Calculated band gap on the k-point mesh, volume per atom and maximum atomic spin moment of crystals of four elements

Here we collect the band gap on the k-point mesh, volume per atom and maximum atomic spin moment of 10 crystals of four elements. The values come from calculations with PBE+U, run in VASP. Zero stands for any gap under 0.1 eV.

| crystal | structure | gap on the k-point mesh (eV) | volume per atom (Å³) | max. spin moment of an atom (μB) |
|---|---|---|---|---|
| Rb2VOF5 | Cmcm | 3.20 | 18.8 | 0.00 |
| Na2Co2SeO6 | C2/m | 1.28 | 11.7 | 2.69 |
| Sr2VCo2F12 | P-1 | 1.26 | 13.6 | 2.78 |
| Cr3AlB6O15 | R3 | 3.54 | 10.9 | 2.93 |
| Na2Mn3SbO8 | P31c | 1.43 | 12.2 | 3.90 |
| NaFeCuF6 | P321 | 0.18 | 13.0 | 4.41 |
| LiMn3Ni2O8 | Imm2 | 0.00 | 10.6 | 4.43 |
| Li2EuTa2O7 | I4/mmm | 0.34 | 12.2 | 6.71 |
| Gd4ZrAl9In6 | R-3m | 0.00 | 21.6 | 6.94 |
| Gd2Ti6Fe8Ge3 | R-3m | 0.00 | 15.2 | 7.01 |

The maximum atomic spin moment and the band gap on the k-point mesh tend to move in opposite directions. A larger maximum atomic spin moment usually goes with a smaller band gap on the k-point mesh. Cr3AlB6O15 and Na2Co2SeO6 break the pattern. The maximum atomic spin moment is 2.93 μB for Cr3AlB6O15 and 2.69 μB for Na2Co2SeO6. The band gap on the k-point mesh is 3.54 eV for Cr3AlB6O15 and 1.28 eV for Na2Co2SeO6, so that of Cr3AlB6O15 is larger. We can split the table in two. The 6 crystals that contain oxygen average 1.63 eV in band gap on the k-point mesh. The others average 0.36 eV.